We begin with a table of 10 crystals of space group I-42m, giving the formation energy and effective electron mass of each as calculated with PBEsol in the program GPAW.

```
crystal,formation energy (eV/atom),electron mass (mₑ)
Zr2HfTiO8,-3.421,2.9
BaSrZr2O6,-3.375,0.7
LaLuAl2O6,-3.313,0.7
LaAl2BiO6,-2.751,0.3
KLaSn2O6,-2.190,0.3
RbLaSn2O6,-2.149,0.3
Na2SrGeS4,-1.176,0.5
Mg2AlAgSe4,-0.893,0.2
TiCu2HgS4,-0.625,0.6
AlCd2CuTe4,-0.328,0.1
```

Looking down the formation energy column, the values run from -3.421 eV/atom for Zr2HfTiO8 up to -0.328 eV/atom for AlCd2CuTe4. As a general tendency, where the formation energy is higher, the effective electron mass is smaller.

Compare TiCu2HgS4 with LaAl2BiO6. The formation energy of TiCu2HgS4 is higher (-0.625 eV/atom against -2.751 eV/atom), while its effective electron mass is larger (0.6 mₑ against 0.3 mₑ). If we group together the 6 crystals that contain oxygen, their formation energies average -2.866 eV/atom. The other crystals average -0.755 eV/atom.